**Table of crystals of three elements with their Debye temperature, density and Young's modulus**

The table below lists the Debye temperature, density and Young's modulus of 14 crystals of three elements, all calculated with PET-OMat-S in UPET 0.3.1.

| crystal | elastic Debye temperature (K) | density (g/cm³) | Young's modulus (GPa) |
|---|---|---|---|
| ZnTl2Cl4 (P2_1) | 93.4 | 4.5 | 9.5 |
| GeSnPb (Imm2) | 172.6 | 6.4 | 47.0 |
| SnPb3Se4 (Cmmm) | 187.5 | 7.4 | 58.0 |
| InCuSe2 (C2/m) | 209.2 | 6.5 | 52.8 |
| TiNiPt (Imm2) | 314.3 | 11.9 | 165.3 |
| Ti2Al5Pt (P2) | 346.5 | 5.6 | 102.0 |
| ZrNb3C2 (Cm) | 408.0 | 7.3 | 176.4 |
| AlIn5N6 (P31m) | 425.8 | 6.3 | 163.1 |
| Mg4CdO5 (I-4m2) | 478.1 | 3.7 | 111.2 |
| ZrHf3N4 (Pm-3m) | 485.8 | 12.0 | 340.9 |
| MnFe3Co2 (P-3m1) | 488.9 | 8.4 | 237.3 |
| Ca2CoO3 (Immm) | 565.1 | 4.1 | 164.1 |
| ZrGeO4 (Pmn2_1) | 634.6 | 5.5 | 262.0 |
| CoNi2B3 (C2/m) | 666.7 | 7.3 | 304.3 |

As a rule, a higher Debye temperature goes along with a higher Young's modulus in this table, though it doesn't hold for every pair. Mg4CdO5 and TiNiPt go against it. The Debye temperature of Mg4CdO5 is higher than that of TiNiPt (478.1 K and 314.3 K), but the Young's modulus of Mg4CdO5 is lower: 111.2 GPa compared with 165.3 GPa. The 3 crystals that contain cobalt have a mean Debye temperature of 573.6 K. The rest come to 341.4 K. Mg4CdO5 and ZrHf3N4 are practically tied on Debye temperature (478.1 K vs. 485.8 K), while the Young's modulus differs clearly (111.2 GPa vs. 340.9 GPa).